Worked example: band gap, density and volume per atom of crystals that contain phosphorus

We start from a table of 12 crystals that contain phosphorus. The columns give the band gap, density and volume per atom, which were obtained from OFR2 calculations run in VASP.

| crystal | structure | band gap (eV) | density (g/cm³) | volume per atom (Å³) |
|---|---|---|---|---|
| Al3BP2N2 | P-4m2 | 0.55 | 2.925 | 12.9 |
| Mo3P2C | R32 | 0.00 | 7.691 | 13.0 |
| Ga2PN | P4/mmm | 0.00 | 5.778 | 13.3 |
| Ga3BP2N2 | P-4m2 | 0.30 | 4.800 | 13.4 |
| MoP | WC type | 0.00 | 7.352 | 14.3 |
| Mo2AsP | Pmm2 | 0.00 | 8.141 | 15.2 |
| AlP | NiAs type | 0.00 | 3.011 | 16.0 |
| GaP | wurtzite | 1.51 | 4.175 | 20.0 |
| AlP | zinc blende | 1.68 | 2.361 | 20.4 |
| Al3InP4 | Amm2 | 1.46 | 3.080 | 21.5 |
| AlCdPS | R3m | 2.00 | 3.780 | 22.2 |
| NaMg4As2P | P4/mmm | 0.85 | 2.743 | 22.8 |

If we pick out the 3 crystals that contain molybdenum, their mean band gap is 0.00 eV, compared with 0.93 eV for the remaining ones. Now compare volume per atom with band gap. On the whole, the crystals with a larger volume per atom are also the ones whose band gap is larger. An exception appears with MoP and Al3BP2N2. Although MoP has the larger volume per atom (14.3 Å³ against 12.9 Å³), its band gap of 0.00 eV is smaller than the 0.55 eV of Al3BP2N2.